This table collects calculated densities of states near the Fermi level for 15 crystals that contain copper. The method throughout is PBE, and the program is FLEUR MaX-R8.1. The mean atomic mass is not a result of the calculations. It follows directly from the chemical formula.

| crystal | structure | DOS within 0.2 eV of the Fermi level (states/eV per atom) | mean atomic mass (u) |
|---|---|---|---|
| CuPdIr4 | P4/mmm | 1.403 | 156.5 |
| CuAgAu2Sn2 | Immm | 0.354 | 133.8 |
| CuIr | P4/mmm | 1.584 | 127.9 |
| CuAgPdSn | F-43m | 0.343 | 99.1 |
| NiCuAgSn | F-43m | 0.418 | 87.2 |
| Mn2NiCuSb2 | R3m | 0.343 | 79.3 |
| CoCu5Ag2 | P3m1 | 0.492 | 74.1 |
| Co2Cu2SbAs | P4mm | 0.797 | 73.6 |
| Co2NiCu3 | P-3m1 | 0.801 | 61.2 |
| CaCu5 | P6/mmm | 0.426 | 59.6 |
| Al5Cu4Au | C2/m | 0.216 | 58.6 |
| RbCu4S3 | P4/mmm | 0.519 | 54.5 |
| CoCuSi2 | Pmn2_1 | 0.384 | 44.7 |
| Al4CoCu | R-3m | 0.487 | 38.4 |
| FeCu2H6 | Fm-3m | 0.493 | 21.0 |

The density of states near the Fermi level ranges from 0.216 states/eV per atom for Al5Cu4Au to 1.584 states/eV per atom for CuIr. No clear connection between the density of states near the Fermi level and the mean atomic mass can be seen in these data.